Here we compare 10 crystals that contain silicon by their density of states near the Fermi level and mean nearest-neighbour distance. Every value comes from an r2SCAN calculation in the unnamed code.

\begin{tabular}{lrrr}
\hline
crystal & structure & DOS within 0.2 eV of the Fermi level (states/eV per atom) & mean nearest-neighbour distance (Å) \\
\hline
SiSn2C5 & R3m & 0.06 & 1.7761 \\
Zr2TaSi2 & P4/mbm & 0.38 & 2.5918 \\
Si6GeC & R3m & 0.04 & 2.1934 \\
Nb2Si2C3 & I4/mmm & 0.47 & 2.0893 \\
PdPtSi2 & Pmc2\_1 & 0.26 & 2.4251 \\
Zr3MoSi2 & Fmm2 & 0.60 & 2.6915 \\
Si5Pb3 & Amm2 & 0.18 & 2.5027 \\
MnCoOsSi & F-43m & 0.52 & 2.5054 \\
ZrTiSi & P4/nmm & 0.83 & 2.7113 \\
W2MoSi6 & Fmmm & 0.07 & 2.5858 \\
\hline
\end{tabular}

Where the mean nearest-neighbour distance is larger, the density of states near the Fermi level tends to be higher too. Compare W2MoSi6 with Nb2Si2C3. The mean nearest-neighbour distance is larger for W2MoSi6, 2.5858 Å against 2.0893 Å, and still the density of states near the Fermi level of W2MoSi6 is lower: 0.07 states/eV per atom against 0.47 states/eV per atom. The 3 crystals that contain zirconium have a mean density of states near the Fermi level of 0.60 states/eV per atom, while the others average 0.23 states/eV per atom. No crystal here has a density of states near the Fermi level above that of ZrTiSi, 0.83 states/eV per atom, and none falls below that of Si6GeC, 0.04 states/eV per atom. Compare Si5Pb3 and MnCoOsSi: almost equal in mean nearest-neighbour distance (2.5027 Å and 2.5054 Å), they part ways in density of states near the Fermi level (0.18 states/eV per atom and 0.52 states/eV per atom).